Here the shear modulus, mean nearest-neighbour distance and band gap of 10 crystals of four elements are shown. Each value was calculated in CP2K, with PBE as the method.

```
crystal    structure  shear modulus (GPa)  mean nearest-neighbour distance (Å)  band gap (eV)
CsPbI2Cl        Pmmm                    4                                 3.29            2.4
BaSrSO           R3m                   23                                 2.85            2.4
K2AlAgCl6      Fm-3m                   10                                 2.64            2.2
CsGeI2Cl        Pmmm                    9                                 3.10            1.8
GaInBi2O6         R3                   47                                 2.13            1.6
AlGa2BP4       P-42m                   63                                 2.18            1.0
Y2ScAlN4      I4/mmm                  128                                 2.28            0.5
Sr6BiAsN2      Fm-3m                   38                                 2.82            0.3
RbKCu2F6       Fm-3m                   32                                 2.23            0.0
Al2GaSbP2       P3m1                   38                                 2.44            0.0
```

A larger mean nearest-neighbour distance mostly goes with a lower shear modulus in this table, but not in every case. The trend does not hold everywhere. Compared with GaInBi2O6, Y2ScAlN4 has a larger mean nearest-neighbour distance (2.28 Å against 2.13 Å), but its shear modulus is higher (128 GPa against 47 GPa). When the mean shear modulus is taken separately, 8 GPa is obtained for the 3 crystals that contain chlorine and 53 GPa for the others.